## Calculated density, volume per atom and formation energy of crystals of space group P3m1

For 11 crystals of space group P3m1, the density, volume per atom and formation energy were calculated with MACE-MPA-0 using MACE, and the values are given below. The values of mean atomic mass were obtained from the formula, not from the calculations.

| crystal | mean atomic mass (u) | density (g/cm³) | volume per atom (Å³) | formation energy (eV/atom) |
|---|---|---|---|---|
| LaY2ScO6 | 45.77 | 5.48 | 13.9 | −3.55 |
| Ti2TaCo8W | 77.67 | 10.38 | 12.4 | −0.20 |
| Co2PtRh | 103.96 | 12.98 | 13.3 | 0.04 |
| PtSiSnC | 88.47 | 8.71 | 16.9 | 0.05 |
| Si3Ge9Sn4 | 75.80 | 4.92 | 25.6 | 0.07 |
| AlIn3P2N2 | 57.68 | 4.97 | 19.3 | −0.15 |
| TaW5N6 | 98.68 | 13.75 | 11.9 | −0.25 |
| Cd3SnSe2S2 | 84.75 | 4.73 | 29.8 | −0.53 |
| Nb2Mo2CN3 | 53.97 | 8.41 | 10.7 | −0.54 |
| InCuPd | 94.93 | 9.71 | 16.2 | −0.22 |
| Cu2SeO | 55.52 | 6.05 | 15.2 | −0.25 |

Crystals with a higher density tend to have a smaller volume per atom. Against the trend, a higher density is found for Co2PtRh than for Nb2Mo2CN3 (12.98 g/cm³ and 8.41 g/cm³), whereas the volume per atom of Co2PtRh is larger: 13.3 Å³, compared with 10.7 Å³. That Co2PtRh is denser than Nb2Mo2CN3 despite its larger volume per atom follows from the masses of the atoms. On average they weigh 103.96 u in Co2PtRh and 53.97 u in Nb2Mo2CN3, and since density is mean atomic mass over volume per atom, the heavier atoms of Co2PtRh decide the comparison. A further exception is found for PtSiSnC and LaY2ScO6: the density of PtSiSnC is higher (8.71 g/cm³ against 5.48 g/cm³), yet its volume per atom is larger (16.9 Å³ against 13.9 Å³). The atoms of PtSiSnC are heavier on average than those of LaY2ScO6, with a mean atomic mass of 88.47 u against 45.77 u. This is why PtSiSnC is the denser of the two even though its volume per atom is larger, density being the mean atomic mass divided by the volume per atom.